# Computed lattice parameter a and density for a set of crystals of space group P4mm that contain nickel

We calculated the lattice parameter a and density of 19 crystals of space group P4mm that contain nickel at the r2SCAN level with the unnamed plane-wave code. The values are listed in the table below. The mean atomic mass listed in the table is not a calculated quantity but follows directly from the chemical formula.

```json
[
  {"crystal": "Al3Ni2Cu3", "mean atomic mass (u)": 48.62, "a (Å)": 3.05, "density (g/cm³)": 6.59},
  {"crystal": "NiRuSi2", "mean atomic mass (u)": 53.98, "a (Å)": 3.10, "density (g/cm³)": 7.33},
  {"crystal": "Al3Ni2Ag3", "mean atomic mass (u)": 65.24, "a (Å)": 3.22, "density (g/cm³)": 7.47},
  {"crystal": "Al6Ni2PtRh3", "mean atomic mass (u)": 65.26, "a (Å)": 2.95, "density (g/cm³)": 8.37},
  {"crystal": "Al3NiAgIr", "mean atomic mass (u)": 73.29, "a (Å)": 2.92, "density (g/cm³)": 8.81},
  {"crystal": "Fe2Co3Ni3", "mean atomic mass (u)": 58.07, "a (Å)": 3.51, "density (g/cm³)": 8.84},
  {"crystal": "Ga2CoNi", "mean atomic mass (u)": 64.27, "a (Å)": 2.79, "density (g/cm³)": 9.10},
  {"crystal": "Al3NiPtRh", "mean atomic mass (u)": 72.94, "a (Å)": 2.94, "density (g/cm³)": 9.22},
  {"crystal": "NiPtRu3Si5", "mean atomic mass (u)": 69.74, "a (Å)": 2.93, "density (g/cm³)": 9.29},
  {"crystal": "Al3NiIrRu", "mean atomic mass (u)": 72.15, "a (Å)": 2.98, "density (g/cm³)": 9.34},
  {"crystal": "Fe5Co2Ni2Pt", "mean atomic mass (u)": 70.96, "a (Å)": 2.73, "density (g/cm³)": 9.85},
  {"crystal": "InNi2Bi", "mean atomic mass (u)": 110.30, "a (Å)": 3.64, "density (g/cm³)": 10.33},
  {"crystal": "TaAlNiRu", "mean atomic mass (u)": 91.92, "a (Å)": 3.04, "density (g/cm³)": 10.95},
  {"crystal": "Al3NiPtIr", "mean atomic mass (u)": 87.82, "a (Å)": 2.94, "density (g/cm³)": 11.05},
  {"crystal": "Al3Ni2Au3", "mean atomic mass (u)": 98.66, "a (Å)": 3.26, "density (g/cm³)": 11.27},
  {"crystal": "CoNi4Pd2Pt", "mean atomic mass (u)": 87.70, "a (Å)": 3.75, "density (g/cm³)": 11.71},
  {"crystal": "Ni2Ir2SiGe", "mean atomic mass (u)": 100.42, "a (Å)": 3.55, "density (g/cm³)": 13.13},
  {"crystal": "TaAlNiIr", "mean atomic mass (u)": 114.71, "a (Å)": 2.86, "density (g/cm³)": 13.79},
  {"crystal": "Mn2Ni3Ir3", "mean atomic mass (u)": 107.83, "a (Å)": 3.75, "density (g/cm³)": 14.20}
]
```

No clear relation between the lattice parameter a and the density is apparent in this table. Replacing one element by the one below it in the same group raises the lattice parameter a at every step: Al3Ni2Cu3 3.05 Å, Al3Ni2Ag3 3.22 Å, Al3Ni2Au3 3.26 Å. With a lattice parameter a of 3.05 Å for Al3Ni2Cu3 and 3.04 Å for TaAlNiRu, the two crystals are almost equal in this respect, but the density is 6.59 g/cm³ for Al3Ni2Cu3 and 10.95 g/cm³ for TaAlNiRu. Averaged over the 10 crystals that contain aluminium, the lattice parameter a is 3.02 Å. For the other crystals the average is 3.31 Å.